# Results for crystals of space group R3m: minimum optical phonon frequency, Poisson's ratio and longitudinal speed of sound

The table lists the minimum optical phonon frequency, Poisson's ratio and longitudinal speed of sound of 9 crystals of space group R3m, as calculated with PET-OMat-S in UPET.

```
crystal      min. optical phonon at Γ (cm⁻¹)  Poisson's ratio  longitudinal speed of sound (km/s)
ZrSiC2                                   137           0.3408                               7.165
Al5As4P                                   53           0.2563                               6.092
TaVWC2                                    89           0.2818                               5.990
Nb3V3Fe2                                 143           0.3523                               5.829
Al2Co2Cu3                                 60           0.3335                               5.365
Al2In3As3P2                               34           0.2732                               4.770
CoNiPtSi3                                 91           0.4440                               4.651
AlGa3InAs5                                36           0.2528                               4.619
ZnGeAsP                                   57           0.3280                               4.454
```

Nb3V3Fe2 shows the highest minimum optical phonon frequency of the table and Al2In3As3P2 the lowest. In general, the minimum optical phonon frequency is higher where the Poisson's ratio is higher. Not all crystals follow this pattern. For Al2Co2Cu3, the Poisson's ratio is 0.3335 and thus higher than the 0.2818 of TaVWC2, while the minimum optical phonon frequency of Al2Co2Cu3 (60 cm⁻¹) is lower than that of TaVWC2 (89 cm⁻¹). Averaged over the 4 crystals that contain arsenic, the minimum optical phonon frequency is 45 cm⁻¹. The remaining crystals average 104 cm⁻¹.